Below are 7 crystals that contain hafnium. Their densities of states near the Fermi level come from calculations with r2SCAN, run in VASP 6.6.1. Before these calculations, each structure had been relaxed with PBE. The mean atomic mass is not a calculated result. It follows directly from the formula of each crystal.

```
crystal,DOS within 0.2 eV of the Fermi level (states/eV per atom),mean atomic mass (u)
ZrHfNbN3 (Imm2),0.31,67
ZrHf4N5 (R-3m),0.30,88
SrHfZn2 (P4/mmm),0.47,99
HfTaSi (Amm2),0.66,129
HfTi2PbS6 (P4/mmm),0.47,67
HfTiN (Cmmm),0.43,80
HfMo3N4 (Cmmm),0.67,65
```

The density of states near the Fermi level does not follow the mean atomic mass in any obvious way. Neither one rises or falls with the other across the table. Of all the crystals here, HfMo3N4 has the highest density of states near the Fermi level, with 0.67 states/eV per atom. The lowest density of states near the Fermi level is found for ZrHf4N5, with 0.30 states/eV per atom.